Calculated density and mean nearest-neighbour distance of crystals of three elements

The following table gives calculated values for 9 crystals of three elements. The density and mean nearest-neighbour distance were computed with PET-MAD-S 1.6+D3(BJ), and all runs were performed with UPET.

```
crystal   structure  density (g/cm³)  mean nearest-neighbour distance (Å)
HgPSe3         C2/m              6.1                                2.311
GaAlAs2      Pmn2_1              4.5                                2.443
Ba2ZnBi2       Ibam              6.8                                3.059
CdHgS2        P-4m2              6.2                                2.539
NaLi3Cl4      Pm-3m              2.2                                2.610
Ca3MgCl8       C2/m              2.3                                2.606
TiPtS4         P2/m              5.4                                2.402
CuInS2          R3m              5.2                                2.349
Ga5InSe6         Cm              5.2                                2.468
```

The values of mean nearest-neighbour distance are bounded by those of Ba2ZnBi2 and HgPSe3, at 3.059 Å and 2.311 Å respectively. The values of density and mean nearest-neighbour distance do not appear to be related in any systematic way here.